Calculated net spin moment per atom, formation energy, density and mean nearest-neighbour distance, crystals of space group Pm

The table lists net spin moment per atom, formation energy, density and mean nearest-neighbour distance for 13 crystals of space group Pm. We compute all values with PBE in the unnamed code.

| crystal | net moment per atom (μB) | formation energy (eV/atom) | density (g/cm³) | mean nearest-neighbour distance (Å) |
|---|---|---|---|---|
| Li4Mn3FeAs4O16 | 0.7 | -1.5124 | 4.024 | 1.84 |
| Cr3TeO8 | 0.5 | -1.5316 | 4.889 | 1.92 |
| Cr3MoO8 | 0.6 | -1.8729 | 4.701 | 1.90 |
| Mn3FeP4 | 0.6 | -0.6355 | 6.065 | 2.26 |
| Mn3FeAs4 | 0.7 | -0.2498 | 7.686 | 2.36 |
| Co10AgPd3 | 1.3 | 0.1358 | 9.616 | 2.49 |
| FeMoPbP | 0.2 | 0.0388 | 9.716 | 2.42 |
| Co2Pt2SiGe | 0.2 | -0.3532 | 12.700 | 2.38 |
| Co3NiSiGe | 0.3 | -0.3102 | 8.287 | 2.34 |
| HfTa3Mn2Sb2 | 0.4 | -0.0098 | 12.655 | 2.65 |
| Mn2Rh2Pb3Sb | 0.0 | 0.0263 | 10.211 | 2.72 |
| Fe3NiSb3As5 | 0.1 | -0.1426 | 7.647 | 2.41 |
| Co3PdSiGe | 0.3 | -0.2682 | 8.739 | 2.36 |

We see a general tendency for a higher formation energy to go with a larger mean nearest-neighbour distance. Not every pair follows the pattern. For Co10AgPd3 and Mn2Rh2Pb3Sb, the formation energies are 0.1358 eV/atom and 0.0263 eV/atom, so Co10AgPd3 has the higher formation energy, yet the mean nearest-neighbour distances are 2.49 Å and 2.72 Å, and the mean nearest-neighbour distance of Co10AgPd3 is the smaller one. For the mean nearest-neighbour distance, Mn2Rh2Pb3Sb leads the table with 2.72 Å, and Li4Mn3FeAs4O16 comes last with 1.84 Å.